Calculated values of formation energy and density for crystals that contain copper

The formation energy and density of 9 crystals that contain copper are listed in the table below. All values were calculated with WC in SIESTA.

| crystal | structure | formation energy (eV/atom) | density (g/cm³) |
|---|---|---|---|
| InCu2 | P6_3/mmc | 0.0994 | 9.06 |
| CuSbTe2 | R-3m | 0.0355 | 7.34 |
| Cu3Sn | P6_3/mmc | -0.0084 | 9.23 |
| InCuTe2 | R-3m | -0.0845 | 7.38 |
| Mg2CuAg3 | R-3m | -0.0983 | 6.82 |
| Cu3Pt | I4/mmm | -0.1136 | 12.90 |
| Rb2Cu3S4 | Fmmm | -0.5406 | 3.90 |
| GaCuO2 | R3m | -1.0861 | 5.72 |
| CaCuS2 | P4/mmm | -1.1520 | 3.61 |

The highest formation energy in the table is found for InCu2 (0.0994 eV/atom), and the lowest formation energy for CaCuS2 (-1.1520 eV/atom). In most cases, the formation energy is higher where the density is higher. An exception to this tendency is provided by Cu3Pt and CuSbTe2: Cu3Pt has the higher density of the two (12.90 g/cm³ against 7.34 g/cm³), yet its formation energy (-0.1136 eV/atom) is lower than that of CuSbTe2 (0.0355 eV/atom).